This report covers 7 chlorine-doped crystals. Their distance to the site's neighbours and change in volume per atom were obtained from PET-OMat-S calculations carried out with UPET.

\begin{tabular}{lrrrr}
\hline
crystal & crystal structure & defect & mean distance to neighbours (Å) & change in volume (\%) \\
\hline
MgZnO2 & R3m & Cl-doped, +3\% biaxial strain in the (0001) plane, cell of 28 atoms & 2.43 & 2.95 \\
CdCuAgSnSe4 & I-4 & Cl-doped, cell of 40 atoms & 2.77 & 0.47 \\
SrLi4Se2I2 & P4/mmm & Cl-doped, cell of 36 atoms & 3.18 & -1.56 \\
Mg2Cd3Te5 & R3m & Cl-doped, cell of 30 atoms & 2.95 & -0.05 \\
Mg2GaCuSe4 & I-42m & Cl-doped, cell of 40 atoms & 2.80 & 0.92 \\
HfTiO4 & Pmn2\_1 & Cl-doped, cell of 24 atoms & 2.69 & -0.32 \\
Na2Ga2Se3 & C2/m & Cl-doped, cell of 28 atoms & 2.67 & 0.98 \\
\hline
\end{tabular}

Sorted from the largest change in volume per atom to the smallest change in volume per atom, the list starts with Cl-doped MgZnO2 at 2.95 % and ends with Cl-doped SrLi4Se2I2 at −1.56 %. Most crystals with a larger change in volume per atom show a smaller distance to the site's neighbours, but this holds as a tendency rather than a rule. An example that breaks the trend is Cl-doped Mg2GaCuSe4, which has a larger change in volume per atom than Cl-doped HfTiO4 (0.92 % and −0.32 %) but a distance to the site's neighbours that is larger (2.80 Å and 2.69 Å). For the 3 crystals that contain magnesium, the change in volume per atom averages 1.27 %, compared with −0.11 % for all the others.